Young's modulus, minimum optical phonon frequency and lattice parameter a of crystals of space group Pmmm that contain tellurium

Table 1 gives calculated values of Young's modulus, minimum optical phonon frequency and lattice parameter a for 8 crystals of space group Pmmm that contain tellurium. The calculations used PET-OMAD-S and were run in UPET 0.3.1.

```
crystal,Young's modulus (GPa),min. optical phonon at Γ (cm⁻¹),a (Å)
ZrTeO4F2,153.59,-134.59,3.9691
Ge8Te7S,79.34,-117.12,4.1270
Sn3Pb3Te5S,55.38,-67.69,4.4339
Sn8Te7S,57.97,-57.07,4.3939
Cd8Te7S,59.14,-31.04,4.1838
Pb8Te7S,54.44,-30.96,4.5081
GaIn3Te4,48.21,32.12,4.2884
Cu3TeC,77.99,56.99,3.0436
```

The data show a tendency for the lattice parameter a and the Young's modulus to move in opposite directions. A crystal with a larger lattice parameter a mostly has a lower Young's modulus. Sn3Pb3Te5S runs against this tendency when compared with GaIn3Te4. Its lattice parameter a is larger, with 4.4339 Å as opposed to 4.2884 Å. Its Young's modulus, however, is higher, with 55.38 GPa as opposed to 48.21 GPa.

The 5 crystals that contain sulfur have a mean Young's modulus of 61.25 GPa. The remaining crystals average 93.26 GPa. At 153.59 GPa, the Young's modulus of ZrTeO4F2 is the highest in the set. At 48.21 GPa, that of GaIn3Te4 is the lowest.

Where a frequency in the table is negative, it should be read as imaginary. The structure is then not stable in this form.